Calculated bulk moduli for crystals of space group Pm-3m that contain cobalt

For 6 crystals of space group Pm-3m that contain cobalt, the bulk moduli given below were obtained from r2SCAN calculations performed in the unnamed plane-wave code. Unlike the other quantities, the mean atomic mass is obtained from the formula rather than from the calculations.

```
crystal  mean atomic mass (u)  bulk modulus (GPa)
Co3Al                    50.9                 154
TiCo3                    56.2                 202
BeCo                     34.0                 207
Co3InN                   61.1                 215
TaCo                    119.9                 221
WCo3                     90.2                 295
```

For the majority of entries, a higher mean atomic mass is accompanied by a higher bulk modulus. Comparing Co3Al with BeCo gives a counterexample. The mean atomic mass of Co3Al (50.9 u) exceeds that of BeCo (34.0 u), while the bulk modulus of Co3Al (154 GPa) is lower than that of BeCo (207 GPa). The bulk modulus ranges from 154 GPa for Co3Al to 295 GPa for WCo3.